**A table of Drude plasma energy and elastic constant C11 for crystals that contain germanium**

The table lists the Drude plasma energy and elastic constant C11 of 14 crystals that contain germanium. All values were calculated with PBEsol in GPAW.

\begin{tabular}{lrrr}
\hline
crystal & structure & Drude plasma energy (eV) & C11 (GPa) \\
\hline
Ru2SiGe & P4/mmm & 5.8 & 482.10 \\
TaRuGe & P-6m2 & 5.7 & 421.47 \\
NbRuGe & P-6m2 & 5.5 & 410.82 \\
VRuGe & P-6m2 & 5.2 & 392.49 \\
VWSi3Ge & P4mm & 3.3 & 331.89 \\
NbWSi3Ge & P4mm & 3.7 & 327.95 \\
TaWSi2Ge2 & P4mm & 3.9 & 325.70 \\
Ti3AlGe & Pm-3m & 2.4 & 275.53 \\
TiWSi2Ge2 & P4mm & 4.5 & 275.20 \\
TiWGe2 & P4mm & 5.1 & 264.27 \\
TiMoGe2 & P4mm & 5.0 & 260.48 \\
ZrTaGe2 & R-3m & 4.2 & 221.20 \\
TiTaGe2 & P4mm & 5.4 & 220.01 \\
Pd2SiGe & P4/mmm & 6.8 & 188.55 \\
\hline
\end{tabular}

Pd2SiGe has the highest Drude plasma energy in the table, at 6.8 eV. Ti3AlGe has the lowest Drude plasma energy, at 2.4 eV. There is no obvious link between the elastic constant C11 and the Drude plasma energy here. Compare Ti3AlGe and TiWSi2Ge2. Their elastic constant C11 is nearly equal, 275.53 GPa and 275.20 GPa, while their Drude plasma energy clearly differs, 2.4 eV and 4.5 eV.